The table below lists the work function and density of states near the Fermi level of 9 films with (0001) faces, all calculated with PBEsol in GPAW.

| crystal | crystal structure | film | work function (eV) | DOS within 0.2 eV of the Fermi level (states/eV per atom) |
|---|---|---|---|---|
| Co3Si(0001) | P6_3/mmc | 7.8 Å | 5.0 | 1.651 |
| Ru3Re(0001) | P6_3/mmc | 8.6 Å | 5.1 | 1.198 |
| TaWSi4(0001) | – | 9 Å, Ta at the surface | 3.9 | 0.677 |
| Pb(0001) | hcp | 17.5 Å | 3.9 | 0.516 |
| Na(0001) | hcp | 9.3 Å | 3.0 | 0.502 |
| In3Ni2(0001) | – | 11 Å, In at the surface | 4.2 | 0.468 |
| Ge(0001) | P6_3/mmc | 12.4 Å | 4.1 | 0.466 |
| CdAg3(0001) | P6_3/mmc | 9.5 Å | 4.6 | 0.439 |
| Cd(0001) | hcp | 13.2 Å | 4.0 | 0.216 |

Across the table, the work function ranges from 3.0 eV for Na(0001) to 5.1 eV for Ru3Re(0001). Here the work function and the density of states near the Fermi level appear to be largely unrelated.